This table holds density of states near the Fermi level and formation energy for 14 crystals that contain tantalum. The values come from PBEsol calculations run in Quantum ESPRESSO. The mean atomic mass is not a result of the calculations. It follows directly from the formula.

```
crystal     structure  DOS within 0.2 eV of the Fermi level (states/eV per atom)  mean atomic mass (u)  formation energy (eV/atom)
Hf4TaC5          R-3m                                                       0.21                 95.50                      -0.971
Hf2Ta3C5       I4/mmm                                                       0.28                 95.99                      -0.832
ZrTaN2           C2/m                                                       0.32                 75.05                      -1.596
Zr2TaNb2N5        R3m                                                       0.40                 61.92                      -1.501
TaMoCN           R-3m                                                       0.41                 75.73                      -0.528
TaPbSe2         P-6m2                                                       0.42                136.52                      -0.685
TiTaCr2C2        P4mm                                                       0.42                 59.47                      -0.553
TiTaSi4          Amm2                                                       0.44                 56.86                      -0.521
TaW4N5          P-6m2                                                       0.45                 98.63                      -0.498
TiTaSiGe         Pmm2                                                       0.50                 82.38                      -0.404
TiTaAlMo         P4mm                                                       0.50                 87.94                      -0.279
TaNbMo2       Heusler                                                       0.59                116.44                      -0.158
TaNiSiGe       Pmn2_1                                                       0.67                 85.09                      -0.228
TiTa             R-3m                                                       1.51                114.41                       0.150
```

For the formation energy, the two ends of the table are ZrTaN2 at -1.596 eV/atom and TiTa at 0.150 eV/atom. Crystals with a higher density of states near the Fermi level mostly have a higher formation energy as well. ZrTaN2 and Hf4TaC5 go against this. The density of states near the Fermi level is 0.32 states/eV per atom for ZrTaN2 and 0.21 states/eV per atom for Hf4TaC5, while the formation energy is -1.596 eV/atom for ZrTaN2 and -0.971 eV/atom for Hf4TaC5, so ZrTaN2 has the lower formation energy despite its higher density of states near the Fermi level. Of the crystals in the table, 4 contain nitrogen. Their mean formation energy is -1.031 eV/atom, and that of the others is -0.448 eV/atom.